**Drude plasma energy, volume per atom and product of resistivity and mean free path of crystals of space group Immm**

The Drude plasma energy, volume per atom and product of resistivity and mean free path reported here for 7 crystals of space group Immm are calculated values. I obtained them with PBEsol, as implemented in VASP, and list them in the table.

| crystal | Drude plasma energy (eV) | volume per atom (Å³) | resistivity × mean free path (×10⁻¹⁶ Ω m²) |
|---|---|---|---|
| NbMoB4 | 6.556 | 8.9 | 7.51 |
| HfNbB4 | 6.647 | 9.4 | 9.58 |
| Ti3C2N | 5.343 | 9.7 | 10.99 |
| Sc2ZrN3 | 5.655 | 11.4 | 13.33 |
| Y3Se2S | 5.294 | 22.2 | 13.59 |
| HfIn2N3 | 3.637 | 13.0 | 18.24 |
| Y3SbP2 | 2.631 | 24.1 | 49.07 |

On the whole, the volume per atom rises with the product of resistivity and mean free path: where the product of resistivity and mean free path is larger, the volume per atom is mostly larger too. This does not hold for HfIn2N3 and Y3Se2S. Although HfIn2N3 has the larger product of resistivity and mean free path (18.24 ×10⁻¹⁶ Ω m² against 13.59 ×10⁻¹⁶ Ω m²), its volume per atom (13.0 Å³) is smaller than that of Y3Se2S (22.2 Å³). The crystals Sc2ZrN3 and Y3Se2S have nearly the same product of resistivity and mean free path, 13.33 ×10⁻¹⁶ Ω m² and 13.59 ×10⁻¹⁶ Ω m², yet their volumes per atom differ clearly, 11.4 Å³ against 22.2 Å³. At 24.1 Å³, the volume per atom of Y3SbP2 is the largest in the table. The smallest volume per atom, 8.9 Å³, belongs to NbMoB4.